We calculated the minimum direct gap, ionisation energy and surface energy of 15 films with (11-20) faces that contain phosphorus with PBE in Quantum ESPRESSO. The table collects the results.

| crystal | crystal structure | film | minimum direct gap (eV) | ionisation energy (eV) | surface energy (J/m²) |
|---|---|---|---|---|---|
| BP(11-20) | wurtzite | 11.2 Å | 1.6 | 5.444 | 1.61 |
| AlGa2P3(11-20) | P3m1 | 5.8 Å | 0.7 | 5.532 | 0.85 |
| Al5AsP4(11-20) | R3m | 7.9 Å | 1.5 | 5.657 | 0.84 |
| Al4InAs2P3(11-20) | R3m | 6.0 Å | 0.5 | 5.448 | 0.77 |
| AlGa2In2P5(11-20) | R3m | 6.0 Å | 0.8 | 5.415 | 0.70 |
| AlGa2As2P(11-20) | P3m1 | 6.0 Å | 0.6 | 5.253 | 0.69 |
| AlGaInP3(11-20) | P3m1 | 8.0 Å | 1.6 | 5.472 | 0.67 |
| Al3Ga2AsP4(11-20) | R3m | 3.9 Å | 2.1 | 5.760 | 0.61 |
| BaCuP(11-20) | P6_3/mmc | 4.2 Å | 0.8 | 2.756 | 0.58 |
| In3AsP2(11-20) | P3m1 | 6.4 Å | 0.9 | 5.106 | 0.56 |
| In3As2P(11-20) | P3m1 | 6.5 Å | 0.9 | 5.022 | 0.52 |
| Li2Zn2AsP(11-20) | R3m | 8.3 Å | 1.1 | 4.071 | 0.50 |
| Mg2PCl(11-20) | P3m1 | 4.0 Å | 2.2 | 5.114 | 0.46 |
| In2PN(11-20) | P3m1 | 9.7 Å | 0.4 | 5.064 | 0.35 |
| Al2PN(11-20) | P3m1 | 10.5 Å | 1.0 | 5.022 | 0.18 |

In general, the surface energy is higher for crystals whose ionisation energy is higher. Against this tendency, Al3Ga2AsP4(11-20) has a higher ionisation energy than BP(11-20) (5.760 eV and 5.444 eV) and still a lower surface energy (0.61 J/m² and 1.61 J/m²). Mg2PCl(11-20) is a further exception: its ionisation energy is higher than that of BaCuP(11-20) (5.114 eV vs. 2.756 eV), yet its surface energy is lower than that of BaCuP(11-20) (0.46 J/m² vs. 0.58 J/m²). For BP(11-20) and AlGaInP3(11-20), the ionisation energy is almost the same (5.444 eV, 5.472 eV), while the surface energy differs clearly (1.61 J/m², 0.67 J/m²).